## Formation energy, shear modulus, mean nearest-neighbour distance and density of crystals that contain silicon

The table lists the formation energy, shear modulus, mean nearest-neighbour distance and density of 14 crystals that contain silicon, calculated with r2SCAN in the unnamed plane-wave code.

```
crystal         structure  formation energy (eV/atom)  shear modulus (GPa)  mean nearest-neighbour distance (Å)  density (g/cm³)
Si3SnO8                C2                       -2.61                   25                                 1.64             3.02
HfSi2SnO8           I-4m2                       -2.88                  106                                 1.71             6.23
Si2SnC3            Cmc2_1                        0.02                  156                                 1.93             4.89
TiWSiC3              P3m1                        0.02                   54                                 1.95             6.77
Ti3SiN2              Amm2                       -1.12                   34                                 2.10             4.05
CoPtSi       half-Heusler                       -0.50                   84                                 2.37            11.48
Si7Ge4Sn               Cm                        0.05                   58                                 2.39             3.81
ZnCd2Co6Si3          Cmmm                       -0.13                   94                                 2.40             8.49
MnCo2Si           Heusler                       -0.51                  130                                 2.42             7.66
Si3Sn                Fmm2                        0.21                   40                                 2.42             3.41
Ca6SiBiN2           Fm-3m                       -0.98                   47                                 2.62             3.72
WMoSiGe3             Amm2                       -0.07                  165                                 2.64             9.95
SrSi2           CdI2 type                       -0.42                   39                                 2.67             3.38
Hf3TaSiGe            Aem2                       -0.69                  114                                 2.70            12.50
```

Crystals with a higher density mostly have a higher shear modulus as well. Compare CoPtSi and Si2SnC3: the density of CoPtSi is higher (11.48 g/cm³ against 4.89 g/cm³), but its shear modulus is lower (84 GPa against 156 GPa). The highest shear modulus belongs to WMoSiGe3 at 165 GPa, the lowest shear modulus to Si3SnO8 at 25 GPa.

These calculations say nothing about whether each crystal can be made, and some of them have only been proposed on paper.